For 6 films that contain iodine, the minimum direct gap and mean nearest-neighbour distance were calculated with LDA using CP2K, and the results are collected in the table below.

```
crystal       crystal structure                    film  minimum direct gap (eV)  mean nearest-neighbour distance (Å)
Ca2IN(11-20)               R-3m                   5.6 Å                     0.66                                 2.50
In2IBr(010)                Amm2                   7.0 Å                     1.56                                 2.95
TlI(001)                      –  8 Å, Tl at the surface                     2.88                                 3.10
KI(001)                       –   8 Å, K at the surface                     3.58                                 3.31
RbI(001)                      –  8 Å, Rb at the surface                     3.63                                 3.49
CsI(001)                      –  8 Å, Cs at the surface                     3.87                                 3.67
```

Sorting by minimum direct gap instead of mean nearest-neighbour distance does not change the order of a single crystal. CsI(001) has the largest mean nearest-neighbour distance in the table, at 3.67 Å, whereas the smallest mean nearest-neighbour distance belongs to Ca2IN(11-20), at 2.50 Å.